**Table: minimum direct gap and effective hole mass for crystals that contain selenium**

Runs with PBEsol in Quantum ESPRESSO 7.5 give the minimum direct gap and effective hole mass of 6 crystals that contain selenium shown below.

```
crystal,structure,minimum direct gap (eV),hole mass (mₑ)
Zn4Te2SeS,Pm,0.3,0.2
ZnPb5SeS5,P2,0.8,0.4
MgCu2SiSe3S,Cm,1.0,0.4
MgZn2SeS2,I-4m2,1.9,0.4
SrLi4Se2Br2,P4/mmm,2.6,0.8
Sr3SeS2,P-3m1,2.6,0.5
```

The 3 crystals that contain zinc have a mean minimum direct gap of 1.0 eV, the rest 2.1 eV. As a rule, where the minimum direct gap is larger, the effective hole mass is larger too. Some of these crystals exist only on paper. Whether each can be made lies outside what these calculations show.